## Crystals of space group Pnma: density and volume per atom

For 9 crystals of space group Pnma, density and volume per atom were computed at the LDA level using Quantum ESPRESSO 7.5 and are summarized in the table. The mean atomic mass is not a calculated quantity. It follows directly from the chemical formula.

```json
[
  {"crystal": "PbCl2", "mean atomic mass (u)": 92.7, "density (g/cm³)": 6.373, "volume per atom (Å³)": 24.154},
  {"crystal": "TiPdSi", "mean atomic mass (u)": 60.8, "density (g/cm³)": 7.150, "volume per atom (Å³)": 14.118},
  {"crystal": "IrSi", "mean atomic mass (u)": 110.2, "density (g/cm³)": 13.280, "volume per atom (Å³)": 13.773},
  {"crystal": "ScCoSi", "mean atomic mass (u)": 44.0, "density (g/cm³)": 5.322, "volume per atom (Å³)": 13.725},
  {"crystal": "NiGe", "mean atomic mass (u)": 65.7, "density (g/cm³)": 8.575, "volume per atom (Å³)": 12.715},
  {"crystal": "TiNiSi", "mean atomic mass (u)": 44.9, "density (g/cm³)": 5.979, "volume per atom (Å³)": 12.466},
  {"crystal": "NiSi", "mean atomic mass (u)": 43.4, "density (g/cm³)": 6.253, "volume per atom (Å³)": 11.522},
  {"crystal": "MnCoP", "mean atomic mass (u)": 48.3, "density (g/cm³)": 7.690, "volume per atom (Å³)": 10.425},
  {"crystal": "TiB", "mean atomic mass (u)": 29.3, "density (g/cm³)": 4.798, "volume per atom (Å³)": 10.153}
]
```

The largest volume per atom is found for PbCl2, the smallest volume per atom for TiB. Crystals with a larger volume per atom tend to have a higher mean atomic mass. ScCoSi deviates from this trend: its volume per atom (13.725 Å³) exceeds that of MnCoP (10.425 Å³), yet its mean atomic mass (44.0 u) is lower than that of MnCoP (48.3 u). For IrSi and ScCoSi, volume per atom agrees closely (13.773 Å³ against 13.725 Å³), but mean atomic mass does not (110.2 u against 44.0 u).